## On the volume per atom and density of crystals that contain oxygen

Using UPET with PET-OMAD-S+D3(BJ), we computed volume per atom and density for 10 crystals that contain oxygen. The values follow. The mean atomic mass is not a calculated result but follows from the formula.

| crystal | structure | mean atomic mass (u) | volume per atom (Å³) | density (g/cm³) |
|---|---|---|---|---|
| ScNbPb2O6 | Amm2 | 65 | 13.346 | 8.1 |
| BaSrTi2O6 | Amm2 | 42 | 11.937 | 5.8 |
| ZrGePbO6 | P2 | 52 | 21.657 | 4.0 |
| Ta3NbO10 | Amm2 | 57 | 16.890 | 5.6 |
| H2SO3 | P1 | 14 | 10.913 | 2.1 |
| ScTaVAlO8 | I-4 | 36 | 9.709 | 6.2 |
| SnPbO3 | Imma | 75 | 13.232 | 9.4 |
| Li2GaRhO4 | P-3m1 | 31 | 11.032 | 4.7 |
| TeO3 | C2/m | 44 | 14.187 | 5.1 |
| ZrSnPb2O6 | I4mm | 72 | 13.734 | 8.7 |

SnPbO3 shows the highest density here (9.4 g/cm³), while H2SO3 shows the lowest (2.1 g/cm³). Crystals whose mean atomic mass is higher tend to have a higher density as well. One case against the tendency is ZrGePbO6 versus ScTaVAlO8: mean atomic mass 52 u against 36 u, but density 4.0 g/cm³ against 6.2 g/cm³, so the density of ZrGePbO6 is lower. The volume per atom explains why ZrGePbO6 is less dense than ScTaVAlO8 despite its heavier atoms: 21.657 Å³ for ZrGePbO6 against 9.709 Å³ for ScTaVAlO8.